A comparison of transverse speed of sound, Poisson's ratio and lattice parameter a across crystals of space group Pm-3m

Listed below are the transverse speed of sound, Poisson's ratio and lattice parameter a of 9 crystals of space group Pm-3m, each of them calculated at the rev-vdW-DF2 level with CP2K.

```
crystal  transverse speed of sound (km/s)  Poisson's ratio  a (Å)
Na4HF3                               3.46            0.199   4.66
Pb4TeS3                              1.94            0.259   6.22
Ta3InC                               0.43            0.494   4.33
Sc3GaSi                              3.47            0.234   4.94
Pb4Te3S                              1.82            0.252   6.49
Sc3GaGe                              3.11            0.245   5.00
Sc3GaC                               4.63            0.173   4.46
Sc3InC                               4.25            0.174   4.53
Ti3InC                               3.90            0.252   4.23
```

In most cases, a crystal whose transverse speed of sound is higher than that of another has the lower Poisson's ratio of the two, though some pairs depart from this pattern. An exception can be seen in Ti3InC compared with Na4HF3, since Ti3InC has a higher transverse speed of sound (3.90 km/s as opposed to 3.46 km/s) but a higher Poisson's ratio (0.252 as opposed to 0.199). Within this set, Sc3GaC has the highest transverse speed of sound, at 4.63 km/s, whereas Ta3InC has the lowest transverse speed of sound, at 0.43 km/s.